Here you find 8 films with (11-20) faces, each with its band gap, electron affinity and ionisation energy. These numbers come from HSE06 calculations run in the unnamed code. The atomic positions and cell shapes were relaxed with LDA first.

<table>
<tr><th>crystal</th><th>crystal structure</th><th>film</th><th>band gap (eV)</th><th>electron affinity (eV)</th><th>ionisation energy (eV)</th></tr>
<tr><td>Ga2SbP(11-20)</td><td>–</td><td>8 Å, P at the surface</td><td>1.93</td><td>3.678</td><td>5.611</td></tr>
<tr><td>MgSnN2(11-20)</td><td>R3m</td><td>10.1 Å</td><td>1.19</td><td>4.316</td><td>5.506</td></tr>
<tr><td>Ga2SbAs(11-20)</td><td>–</td><td>8 Å, As at the surface</td><td>1.76</td><td>3.629</td><td>5.388</td></tr>
<tr><td>GaSb(11-20)</td><td>–</td><td>8 Å, Sb at the surface</td><td>1.45</td><td>3.651</td><td>5.105</td></tr>
<tr><td>In2S3(11-20)</td><td>R-3</td><td>6.5 Å</td><td>2.75</td><td>4.222</td><td>6.973</td></tr>
<tr><td>Zn2AsBr(11-20)</td><td>R3m</td><td>8.1 Å</td><td>2.11</td><td>3.588</td><td>5.699</td></tr>
<tr><td>Si2Ge3Sn(11-20)</td><td>P3m1</td><td>6.0 Å, H-capped</td><td>2.08</td><td>2.974</td><td>5.051</td></tr>
<tr><td>ScInO3(11-20)</td><td>R-3</td><td>10.7 Å</td><td>3.91</td><td>3.595</td><td>7.502</td></tr>
</table>

Of all crystals here, MgSnN2(11-20) comes out with the smallest band gap, 1.19 eV. At the other end is ScInO3(11-20), with 3.91 eV. In most cases, the crystal with the larger band gap also has the higher ionisation energy. Si2Ge3Sn(11-20) and MgSnN2(11-20) go against this tendency. With a band gap of 2.08 eV, Si2Ge3Sn(11-20) is above MgSnN2(11-20) (1.19 eV), while the ionisation energy of Si2Ge3Sn(11-20), 5.051 eV, is lower than that of MgSnN2(11-20), 5.506 eV.